**Crystals of space group R3m that contain phosphorus and their calculated minimum direct gap and lattice parameter a**

For this part of the work we calculated the minimum direct gap and lattice parameter a of 9 crystals of space group R3m that contain phosphorus, using PBE+D4 as implemented in CP2K 2026.2, and the results are collected in the table below. No calculation stands behind the mean atomic mass, which we obtained from the formula of each crystal.

```
crystal	minimum direct gap (eV)	a (Å)	mean atomic mass (u)
B4SbAsP2	1.80	3.3644	37.73
Al3Ga4As6P	0.76	3.9927	60.02
GaBP2	1.23	3.5063	35.62
Ga2AsP	0.90	3.9336	61.34
Al2AsP	2.25	3.9317	39.96
AlGaSbP	0.39	4.0849	62.36
Al4SbAsP2	0.67	4.0127	45.82
AlGa4As3P2	0.82	3.9482	59.26
AlTlP2	0.48	4.0538	73.33
```

- Looking across the table, the minimum direct gap and the lattice parameter a mostly move in opposite directions, so that a larger minimum direct gap usually comes with a smaller lattice parameter a.
- This tendency does not hold everywhere. Al2AsP has a larger minimum direct gap than B4SbAsP2 (2.25 eV against 1.80 eV), yet its lattice parameter a of 3.9317 Å is larger than the 3.3644 Å of B4SbAsP2.
- Of all the entries, AlGaSbP shows the largest lattice parameter a, namely 4.0849 Å, and B4SbAsP2 the smallest, namely 3.3644 Å.
- Taking the mean lattice parameter a separately, we obtain 4.0040 Å for the 6 crystals that contain aluminium and 3.6014 Å for all others.